For 16 crystals of space group Imm2 that contain sulfur we calculated the band gap and formation energy with r2SCAN in VASP. The values are set out in the following table.

| crystal | band gap (eV) | formation energy (eV/atom) |
|---|---|---|
| ScGeBiTe2S2 | 0.000 | −0.64 |
| Hg3SeS2 | 0.000 | −0.21 |
| Ti2Cr2CuAgS8 | 0.000 | −1.10 |
| ZnHg2TeS2 | 0.181 | −0.38 |
| Ga2SeS2 | 1.104 | −0.77 |
| Cd3Se2S | 1.140 | −0.76 |
| In2Se2S | 1.207 | −0.69 |
| ZnCd2SeS2 | 1.577 | −0.82 |
| Zn3TeSeS | 1.614 | −0.76 |
| Zn5TeSe2S2 | 1.647 | −0.81 |
| BeCd2SeS2 | 2.063 | −0.86 |
| Zn2CdS3 | 2.139 | −0.91 |
| Zn3SeS2 | 2.322 | −0.93 |
| MgZn4S5 | 2.907 | −1.11 |
| Zn2BeSeS2 | 3.194 | −0.99 |
| Mg3SeS2 | 3.568 | −1.59 |

A similar formation energy does not guarantee a similar band gap. Ti2Cr2CuAgS8 (−1.10 eV/atom) and MgZn4S5 (−1.11 eV/atom) have band gaps of 0.000 eV and 2.907 eV respectively. A higher formation energy tends to go with a smaller band gap, although not in every case. This does not hold for every pair. Zn3TeSeS has the higher formation energy (−0.76 eV/atom against −1.10 eV/atom for Ti2Cr2CuAgS8), yet its band gap is larger: 1.614 eV against 0.000 eV.